**Maximum shift of a host atom, defect formation energy and gap between filled and empty levels in a set of point defects in crystals that contain tin**

For 9 point defects in crystals that contain tin, the table gives the maximum shift of a host atom, defect formation energy and gap between filled and empty levels. These values come from calculations with rev-vdW-DF2, carried out in VASP.

\begin{tabular}{lrrrrr}
\hline
crystal & crystal structure & defect & max. shift of a host atom (Å) & defect formation energy (eV) & gap between filled and empty levels (eV) \\
\hline
SnSeS & P3m1 & Se-on-S antisite (site 3 of 4), cell of 36 atoms & 0.047 & 0.2 & 0.32 \\
TiSnSe2S2 & P3m1 & S-on-Sn antisite, cell of 24 atoms & 0.096 & 1.9 & 0.14 \\
SnBiSbTe4 & R3m & Sb-on-Te antisite (next to 3 Sb and 3 Sn), cell of 28 atoms & 0.096 & 0.8 & 0.00 \\
SnBiSbSe4 & R3m & Sn-on-Bi antisite, cell of 28 atoms & 0.108 & 0.1 & 0.00 \\
PtSnS4 & P3m1 & Sn-on-Pt antisite, cell of 24 atoms & 0.183 & -0.4 & 0.69 \\
SnPb2O3 & P2\_1/m & Cu interstitial, cell of 25 atoms & 0.207 & 2.0 & 0.00 \\
HfSnS4 & P-3m1 & S-on-Hf antisite, cell of 24 atoms & 0.216 & 6.3 & 1.11 \\
GeSnO2 & P4/nmm & Ge vacancy, cell of 31 atoms & 0.242 & 1.3 & 0.00 \\
GeSnSeS & Pm & S vacancy (next to 3 Ge), cell of 31 atoms & 0.548 & 2.4 & 0.12 \\
\hline
\end{tabular}

If we set the defect formation energy against the gap between filled and empty levels, no clear pattern emerges for these crystals. Grouping by whether they contain sulfur, we find a mean gap between filled and empty levels of 0.48 eV for the 5 that do and 0.00 eV for those that do not. We treat the defects as neutral, with energies for atoms exchanged with the pure elements.